This table holds calculated band gaps for 10 crystals that contain thallium. The calculations used PW91 and were run in GPAW 26.7.0. I took the structures from an earlier relaxation with PBEsol. The mean atomic mass in the table is not a result of the calculations. It follows from the formula of each crystal.

| crystal | band gap (eV) | mean atomic mass (u) |
|---|---|---|
| TlCu2Se2 (I4/mmm) | 0.000 | 98 |
| TaNbTl2S5O (Pmmm) | 0.000 | 86 |
| Li2MgTl (Heusler) | 0.000 | 61 |
| InTlS2 (P6_3/mmc) | 0.201 | 96 |
| Ga2Tl2Te3Se (Fmm2) | 0.243 | 126 |
| Ga2Tl2TeSe3 (Fmm2) | 0.251 | 114 |
| Tl2Ge2Br3Cl3 (P-4m2) | 0.315 | 90 |
| CaGaTlN2 (Cm) | 0.617 | 68 |
| GaTlBi2O6 (P-6m2) | 1.224 | 79 |
| ZrHfInTlO6 (Cm) | 2.724 | 68 |

I split the table into the 3 crystals that contain oxygen and the others. The mean band gap is 1.316 eV in the first group and 0.232 eV in the second. The band gap does not follow the mean atomic mass in any clear way here.